### Calculated volume per atom, formation energy and maximum atomic spin moment of crystals of three elements

For 11 crystals of three elements, the table gives volume per atom, formation energy and maximum atomic spin moment. The values come from PBE calculations that I run in VASP. The column with the mean atomic mass needs no calculation beyond the formula.

| crystal | structure | volume per atom (Å³) | mean atomic mass (u) | formation energy (eV/atom) | max. spin moment of an atom (μB) |
|---|---|---|---|---|---|
| HfVO4 | I4_1md | 11.36 | 49 | -2.891 | 1.01 |
| TaVO4 | Cmmm | 11.29 | 49 | -2.585 | 1.76 |
| NaVS2 | P-3m1 | 18.30 | 35 | -1.018 | 1.85 |
| LuCoSi2 | Immm | 15.62 | 73 | -0.734 | 0.00 |
| La2Ni9Si6 | P6/mmm | 15.22 | 57 | -0.503 | 0.00 |
| Nb2Cr4Si5 | Ibam | 13.08 | 49 | -0.470 | 0.31 |
| Lu4Mn7Ge6 | Im-3m | 16.61 | 89 | -0.382 | 3.32 |
| Ti5Fe4Sb4 | R3m | 16.74 | 73 | -0.375 | 0.48 |
| Nb2NiSn2 | Cmce | 19.56 | 96 | -0.072 | 0.00 |
| Cr3In2Fe3 | P-6m2 | 14.24 | 69 | 0.277 | 2.06 |
| V8CoNi3 | Pm-3m | 14.46 | 54 | 0.428 | 0.39 |

The mean maximum atomic spin moment is 0.10 μB among the crystals that contain silicon (there are 3) and 1.36 μB among the others. Sorting by mean atomic mass does not bring the maximum atomic spin moment into any clear order in this set. Keep in mind that PBE tends to give slightly larger volumes than measurements do, and therefore slightly low densities.